Using the unnamed code with PBE, we calculated the work function, surface energy, band gap and density of states near the Fermi level for 12 films that contain indium. The table shows what came out.

\begin{tabular}{lrrrrrr}
\hline
crystal & crystal structure & film & work function (eV) & surface energy (J/m²) & band gap (eV) & DOS within 0.2 eV of the Fermi level (states/eV per atom) \\
\hline
Mn3Ga2InNi6(10-10) & P-3m1 & 3.6 Å & 4.14 & 1.701 & 0.000 & 0.56 \\
ZrTiInN(11-20) & P-6m2 & 8.0 Å & 3.38 & 1.589 & 0.000 & 0.61 \\
In3Ni2(0001) & P-3m1 & 10.7 Å & 4.12 & 0.985 & 0.000 & 0.52 \\
In2Ni3Sb2(010) & Cm & 8.1 Å & 4.39 & 0.882 & 0.000 & 0.56 \\
La6MgIn(010) & Cm & 7.5 Å & 2.78 & 0.785 & 0.000 & 1.58 \\
InCu2Sb(11-20) & P-6m2 & 8.4 Å & 4.41 & 0.765 & 0.000 & 0.53 \\
InAg3(111) & Cu3Au type & 9.8 Å & 4.36 & 0.584 & 0.000 & 0.42 \\
In2Ni3Bi2(001) & C2/m & 10.5 Å & 3.88 & 0.510 & 0.000 & 0.52 \\
In2Au(110) & antifluorite & 7.1 Å & 4.03 & 0.503 & 0.000 & 0.43 \\
MgIn3(100) & I4/mmm & 11.5 Å & 3.97 & 0.426 & 0.000 & 0.40 \\
InBP2(11-20) & P3m1 & 5.5 Å & 4.93 & 0.188 & 0.000 & 0.31 \\
In2TeSe(110) & P4/mmm & 12.2 Å & 4.49 & 0.126 & 0.000 & 0.42 \\
\hline
\end{tabular}

Of the crystals in the table, Mn3Ga2InNi6(10-10) has the highest surface energy, at 1.701 J/m², and In2TeSe(110) has the lowest surface energy, at 0.126 J/m². On the whole, the surface energy goes up with the density of states near the Fermi level: where the density of states near the Fermi level is higher, the surface energy tends to be higher too. The tendency does not hold everywhere. Compare La6MgIn(010) and Mn3Ga2InNi6(10-10): the density of states near the Fermi level is 1.58 states/eV per atom for La6MgIn(010) and 0.56 states/eV per atom for Mn3Ga2InNi6(10-10), while the surface energy is 0.785 J/m² for La6MgIn(010) and 1.701 J/m² for Mn3Ga2InNi6(10-10), so the surface energy of La6MgIn(010) is lower.